Tellurium interstitials in crystals that contain tellurium: maximum shift of a host atom and defect formation energy

The maximum shift of a host atom and defect formation energy in this table come from PBE+D3(BJ) calculations in the unnamed plane-wave code and cover 6 tellurium interstitials in crystals that contain tellurium.

| crystal | crystal structure | defect | max. shift of a host atom (Å) | defect formation energy (eV) |
|---|---|---|---|---|
| BiSb3Te5Se | Cm | Te interstitial, cell of 31 atoms | 2.589 | 1.97 |
| Mo3TeSeS4 | Cm | Te interstitial, cell of 28 atoms | 1.582 | 5.00 |
| Hf2Te2SeS | Cm | Te interstitial, cell of 37 atoms | 1.351 | 2.03 |
| In8TeSe6S | Cm | Te interstitial, cell of 33 atoms | 1.246 | 1.30 |
| Bi3SbTe6 | R3m | Te interstitial, cell of 31 atoms | 1.161 | 1.94 |
| BaZrTe6 | Amm2 | Te interstitial, cell of 33 atoms | 0.962 | 1.25 |

The largest maximum shift of a host atom in the table belongs to the Te interstitial in BiSb3Te5Se (2.589 Å), the smallest to the Te interstitial in BaZrTe6 (0.962 Å). On the whole, defect formation energy rises with maximum shift of a host atom in this table, with some exceptions. One case against the trend: for the Te interstitial in BiSb3Te5Se the maximum shift of a host atom is 2.589 Å and the defect formation energy is 1.97 eV, for the Te interstitial in Mo3TeSeS4 the maximum shift of a host atom is 1.582 Å and the defect formation energy is 5.00 eV. The larger maximum shift of a host atom here comes with the lower defect formation energy.

The defect energies assume neutral defects and atoms taken from or given to the pure elements.